We calculated the mean nearest-neighbour distance and density of 10 crystals of three elements with AM05 as implemented in SIESTA, and the table that follows reports the values obtained. No calculation was needed for the mean atomic mass, which is obtained directly from the chemical formula.

```
crystal             mean nearest-neighbour distance (Å)  density (g/cm³)  mean atomic mass (u)
AlBN2 (Pmc2_1)                                   1.6620             3.38                  16.5
Mg3ZnO4 (P4/mmm)                                 2.1139             4.38                  25.3
CdAl2O4 (spinel)                                 1.9751             5.12                  32.9
Zn3GaN (Pm-3m)                                   2.2280             6.67                  56.0
Rb5Ca2As3 (I4/mmm)                               3.3786             3.36                  73.2
AlIn3Ni2 (Cmmm)                                  2.5295             7.48                  81.5
Ga2SbAs (P3m1)                                   2.5289             5.32                  84.0
HfTa3C4 (Pm-3m)                                  2.2353            14.30                  96.2
Pt2SeO (P4/mmm)                                  2.4514            13.16                 121.3
Hg2TeSe (R3m)                                    2.7187             7.78                 151.9
```

The mean nearest-neighbour distance spans a range from 1.6620 Å for AlBN2 up to 3.3786 Å for Rb5Ca2As3. On the whole, the mean atomic mass is higher where the mean nearest-neighbour distance is larger, even if not every pair of crystals follows this pattern. An exception to the trend appears when Rb5Ca2As3 is compared with Pt2SeO. The mean nearest-neighbour distance of Rb5Ca2As3, 3.3786 Å, is larger than that of Pt2SeO, 2.4514 Å, and still its mean atomic mass is lower, 73.2 u against 121.3 u.